Mean nearest-neighbour distance and density in a set of crystals that contain cadmium

Below you'll find mean nearest-neighbour distance and density of 9 crystals that contain cadmium, as calculated with PET-OMAD-S+D3(BJ) in UPET 0.3.1. The column for mean atomic mass doesn't depend on the calculations at all, only on the formula.

```
crystal,structure,mean nearest-neighbour distance (Å),density (g/cm³),mean atomic mass (u)
CdPbTe2,P3m1,2.8496,6.246,143.7
Cd3HgTe4,P3m1,2.7785,6.582,131.0
MgCdTe2,I-42d,2.7549,5.005,98.0
Cd2TeSe,P-4m2,2.6601,5.964,107.8
Cd3Se2S,Imm2,2.5343,5.587,87.9
ZnCd3Se4,Pm,2.5121,5.790,89.8
ZnCdSe2,R3m,2.4641,5.718,83.9
Cd3Br2Cl2F2,Fmmm,2.3604,4.080,67.3
Sc4ZnCdO8,F-43m,2.0591,4.764,34.7
```

The largest mean nearest-neighbour distance in the table belongs to CdPbTe2 at 2.8496 Å, and the smallest to Sc4ZnCdO8 at 2.0591 Å. By and large, the mean atomic mass is higher for crystals whose mean nearest-neighbour distance is larger. Not every crystal follows the trend. For MgCdTe2 the mean nearest-neighbour distance is 2.7549 Å, larger than the 2.6601 Å of Cd2TeSe, and still its mean atomic mass (98.0 u) is lower than that of Cd2TeSe (107.8 u).